**Calculated mean nearest-neighbour distance and formation energy of crystals that contain lithium**

For 11 crystals that contain lithium, the mean nearest-neighbour distance and formation energy were calculated with PBEsol in VASP, and the results are collected in the table.

```
crystal	structure	mean nearest-neighbour distance (Å)	formation energy (eV/atom)
LiInSnO4	Pmc2_1	2.0567	-1.6655
NaLi3PbO4	P-1	1.9917	-1.5926
LiCuBrF	P3m1	2.0705	-1.2594
Li2AgSbO4	P-6m2	2.0596	-1.1163
Li6InAuS4	R-3	2.3769	-0.8610
LiGaAgPt	F-43m	2.6755	-0.4336
LiInPtPb	F-43m	2.9065	-0.3332
Li4GaIn2As	R-3m	2.7233	-0.3324
NaLi2H3	P-3m1	2.1076	-0.3292
Li2AlGa2As	P3m1	2.6308	-0.2582
Li2CdSi2Sn	R3m	2.6030	-0.0989
```

The formation energy ranges from -1.6655 eV/atom for LiInSnO4 to -0.0989 eV/atom for Li2CdSi2Sn. Crystals with a larger mean nearest-neighbour distance tend to have a higher formation energy as well.

LiInPtPb and Li2CdSi2Sn go against this tendency. The mean nearest-neighbour distance of LiInPtPb is larger (2.9065 Å against 2.6030 Å), while its formation energy is lower: -0.3332 eV/atom against -0.0989 eV/atom. Taking the 3 crystals that contain oxygen as a group, their mean formation energy is -1.4581 eV/atom. The remaining crystals average -0.4882 eV/atom.